### The density, formation energy and mean nearest-neighbour distance of crystals that contain copper from calculation

We start with 7 crystals that contain copper. Their density, formation energy and mean nearest-neighbour distance were calculated with PET-OMat-S in UPET 0.3.1, and the table shows the results.

```
crystal        structure  density (g/cm³)  formation energy (eV/atom)  mean nearest-neighbour distance (Å)
AlGaCu2Te4            Pc            5.426                       -0.31                                 2.61
CoNiCuAgSn4           Pm            8.222                       -0.06                                 2.60
Cu2PtRh           P4/mmm           13.146                        0.04                                 2.58
Zn4NiCu3          I4/mmm            8.348                       -0.13                                 2.58
ZnNiCu2           P4/mmm            8.749                       -0.12                                 2.53
Al6Co2Ni2CuPt       Pmm2            7.204                       -0.60                                 2.51
CoNi2Cu            F-43m            8.966                        0.14                                 2.43
```

At one end of the range is CoNi2Cu, whose formation energy is highest in the table at 0.14 eV/atom, and at the other end is Al6Co2Ni2CuPt, whose formation energy is lowest, at -0.60 eV/atom. Crystals with a higher formation energy tend to have a higher density as well, although the trend is not strict. One exception is worth pointing out: AlGaCu2Te4 has a higher formation energy than Al6Co2Ni2CuPt (-0.31 eV/atom against -0.60 eV/atom), but its density is lower, 5.426 g/cm³ compared with 7.204 g/cm³.